The table lists the Debye temperature and elastic constant C12 of 18 crystals of space group P3m1, all calculated with CHGNet 0.3.0 in the chgnet package.

```
crystal   elastic Debye temperature (K)  C12 (GPa)
ZnSiN2                           488.22      143.1
Mg5CoO6                          464.53       86.3
InAlN2                           460.66      117.0
ZrHfGeO6                         452.04      187.7
MgCoO2                           394.17       76.8
MgZn2O3                          375.82       88.1
GaInN2                           352.13      107.7
MgCo2O3                          328.33       83.1
MgCuO2                           308.12      108.7
ZnSnN2                           293.63       87.1
Cd5CoO6                          252.97       81.4
Si2Sn                            243.84       46.6
MgCd2O3                          218.31       72.7
Al2BAs3                          216.28       51.9
Ga2BAs3                          215.13       66.0
CsYWMoO8                         169.22       23.7
GaInAs2                           78.27       43.0
InAlSb2                           76.18       26.7
```

The elastic constant C12 is highest for ZrHfGeO6 and lowest for CsYWMoO8: 187.7 GPa against 23.7 GPa. The Debye temperature and the elastic constant C12 mostly go up together in this table. Mg5CoO6 and MgCuO2 break the tendency. The Debye temperature is higher for Mg5CoO6 (464.53 K, against 308.12 K), while the elastic constant C12 is lower for Mg5CoO6 (86.3 GPa, against 108.7 GPa).